The following values of maximum shift of a host atom, maximum atomic spin moment and gap between filled and empty levels were computed for 6 point defects in crystals that contain oxygen. All calculations were performed with r2SCAN+D3(BJ) in the unnamed plane-wave code.

\begin{tabular}{lrrrrr}
\hline
crystal & crystal structure & defect & max. shift of a host atom (Å) & max. spin moment of an atom (μB) & gap between filled and empty levels (eV) \\
\hline
BaY2O4 & spinel & Y interstitial, cell of 29 atoms & 2.15 & 0.08 & 0.0 \\
GeO2 & P4\_2/mnm & Ge vacancy, cell of 47 atoms & 0.10 & 0.46 & 0.0 \\
Ba2LaTaO6 & R-3 & Ba vacancy, cell of 29 atoms & 0.18 & 0.27 & 0.0 \\
AgCNO & Cmcm & C-on-N antisite, cell of 32 atoms & 0.26 & 0.19 & 0.5 \\
ScAlGa2O6 & R3 & Al vacancy, cell of 39 atoms & 0.38 & 0.49 & 0.6 \\
Al4SnO8 & C2/m & Al vacancy (4-fold site), cell of 38 atoms & 0.25 & 0.58 & 0.7 \\
\hline
\end{tabular}

If the crystals are compared pairwise, the one with the larger gap between filled and empty levels mostly also has the larger maximum atomic spin moment. An exception to this is found in the C-on-N antisite in AgCNO and the Ge vacancy in GeO2. The gap between filled and empty levels of the C-on-N antisite in AgCNO is larger (0.5 eV against 0.0 eV), yet its maximum atomic spin moment is smaller, at 0.19 μB compared with 0.46 μB.